## Point defects in crystals that contain aluminium compared by substitution energy, distance to the site's neighbours and change in volume per atom

The table lists substitution energy, distance to the site's neighbours and change in volume per atom for 12 point defects in crystals that contain aluminium. All values were calculated with r2SCAN in the unnamed code.

| crystal | crystal structure | defect | substitution energy (eV) | mean distance to neighbours (Å) | change in volume (%) |
|---|---|---|---|---|---|
| AlN | wurtzite | Br-doped, cell of 72 atoms | 9.882 | 2.45 | 2.8 |
| ScAl2GaN4 | Pm | Cd-doped, cell of 32 atoms | 4.069 | 2.18 | 2.4 |
| Al8SbAs7 | C2 | Sn-doped, cell of 32 atoms | 1.974 | 2.71 | 1.6 |
| Al3Co | P4/mmm | Mn-doped, cell of 32 atoms | 0.692 | 2.59 | 1.1 |
| TaAlCo2 | Heusler | Hg-doped, cell of 32 atoms | 2.629 | 2.66 | 1.1 |
| MnAl2O4 | spinel | Ag-doped, cell of 56 atoms | 4.730 | 2.15 | 0.7 |
| AlGa | Pm | Ge-doped, cell of 32 atoms | 0.531 | 2.90 | 0.5 |
| AlPt3 | Cu3Au type | Ge-doped, cell of 32 atoms | 1.804 | 2.77 | 0.4 |
| Al2Ru | Fddd | Ir-doped, cell of 48 atoms | 0.170 | 2.66 | 0.2 |
| Al2Ni12BiSb | Fmm2 | Ga-doped, cell of 32 atoms | 0.519 | 2.56 | 0.1 |
| YSc3AlN5 | Cm | Mg-doped, cell of 30 atoms | 3.565 | 2.30 | -0.4 |
| AlAgO2 | P6_3/mmc | Cu-doped, cell of 32 atoms | -0.209 | 1.95 | -1.3 |

- Sort the rows by change in volume per atom, and the substitution energy mostly rises along with it.
- Compare Mn-doped Al3Co with Mg-doped YSc3AlN5. The change in volume per atom is 1.1 % for Mn-doped Al3Co and -0.4 % for Mg-doped YSc3AlN5. The substitution energy is 0.692 eV and 3.565 eV. So Mn-doped Al3Co has the larger change in volume per atom and yet the lower substitution energy.
- At the top for substitution energy stands Br-doped AlN, with 9.882 eV. At the bottom stands Cu-doped AlAgO2, with -0.209 eV.

Defects are treated as neutral. Atoms are exchanged with the pure elements, and the energies refer to that.